The table lists the defect formation energy and maximum shift of a host atom of 8 sulfur vacancies. All values were calculated with r2SCAN in the unnamed plane-wave code.

| crystal | crystal structure | defect | defect formation energy (eV) | max. shift of a host atom (Å) |
|---|---|---|---|---|
| NbCu3Se3S | R3m | S vacancy, cell of 31 atoms | 4.25 | 0.175 |
| MgZn3Hg2S6 | Cm | S vacancy (site 5 of 6), cell of 23 atoms | 1.87 | 0.751 |
| CdS | R3m | S vacancy, −0.75% biaxial strain in the (111) plane, cell of 31 atoms | 1.22 | 0.580 |
| MgNi4S8 | R-3m | S vacancy (3-fold site), cell of 25 atoms | 0.60 | 0.281 |
| BaMo6S8 | R-3 | S vacancy (4-fold site), cell of 29 atoms | 3.52 | 0.169 |
| CaLa2S4 | I-42d | S vacancy, cell of 27 atoms | 4.59 | 0.165 |
| ZnS | R3m | S vacancy (site 5 of 5), cell of 29 atoms | 2.11 | 0.507 |
| W2MoS6 | – | S vacancy (next to 3 W), sheet, cell of 26 atoms | 3.08 | 0.080 |

The maximum shift of a host atom ranges from 0.080 Å for the S vacancy in W2MoS6 to 0.751 Å for the S vacancy in MgZn3Hg2S6. A tendency is seen between maximum shift of a host atom and defect formation energy. Where the maximum shift of a host atom is larger, the defect formation energy is mostly lower. One exception is the S vacancy in NbCu3Se3S compared with the S vacancy in W2MoS6: the S vacancy in NbCu3Se3S has the larger maximum shift of a host atom of the two (0.175 Å against 0.080 Å), yet its defect formation energy is higher (4.25 eV against 3.08 eV). The S vacancy in MgZn3Hg2S6 and the S vacancy in MgNi4S8 form a further exception. Maximum shift of a host atom: 0.751 Å for the S vacancy in MgZn3Hg2S6, 0.281 Å for the S vacancy in MgNi4S8. So the larger maximum shift of a host atom belongs to the S vacancy in MgZn3Hg2S6. Defect formation energy: 1.87 eV for the S vacancy in MgZn3Hg2S6, 0.60 eV for the S vacancy in MgNi4S8. Against the tendency, the defect formation energy of the S vacancy in MgZn3Hg2S6 is higher. The defects carry no charge. Energies are stated for exchange of atoms with the pure elements.